Here are 6 hafnium-doped crystals together with their change in volume per atom and maximum atomic spin moment. These values are calculated, not measured: the method is r2SCAN+D3(BJ), and the program is the unnamed code.

```
crystal    crystal structure                      defect  change in volume (%)  max. spin moment of an atom (μB)
Sr2LaRuO6                R-3  Hf-doped, cell of 40 atoms                −3.877                             1.634
InBi3Se6                  Cm  Hf-doped, cell of 30 atoms                −0.346                             0.107
Ba3Nb2O8                R-3m  Hf-doped, cell of 26 atoms                 0.960                             0.235
K3TaO8                 I-42m  Hf-doped, cell of 48 atoms                 0.965                             0.100
ZnTe                wurtzite  Hf-doped, cell of 36 atoms                 1.632                             1.007
CaTa4O11              P6_322  Hf-doped, cell of 32 atoms                 1.914                             0.406
```

Reading down the maximum atomic spin moment column, Hf-doped Sr2LaRuO6 has the largest value at 1.634 μB, and Hf-doped K3TaO8 has the smallest at 0.100 μB. If we sort the crystals by change in volume per atom, the maximum atomic spin moment values come out in no recognisable order.